Using UPET at the PET-OMat-S level, we obtain the Young's modulus and formation energy of 7 crystals that contain yttrium, listed in the table.

```
crystal              Young's modulus (GPa)  formation energy (eV/atom)
LaY2 (P-6m2)                         41.81                        0.03
YSc3In2N6 (Pmm2)                    261.11                       −1.15
CsYMg8 (C2/m)                        27.57                        0.15
YSc8AlGa2N12 (C2/m)                 319.75                       −1.51
YZnSn (Imma)                         47.54                       −0.44
YGaInP3 (C2/m)                       82.81                       −0.41
YScAl2N4 (Pm)                       136.03                       −1.38
```

In most cases a higher Young's modulus comes with a lower formation energy. A case that does not fit is the comparison of YSc3In2N6 (Young's modulus 261.11 GPa, formation energy −1.15 eV/atom) with YScAl2N4 (Young's modulus 136.03 GPa, formation energy −1.38 eV/atom), where the higher Young's modulus is accompanied by a higher formation energy.

These results say nothing about whether all the crystals can be made. Some of them have never left the page.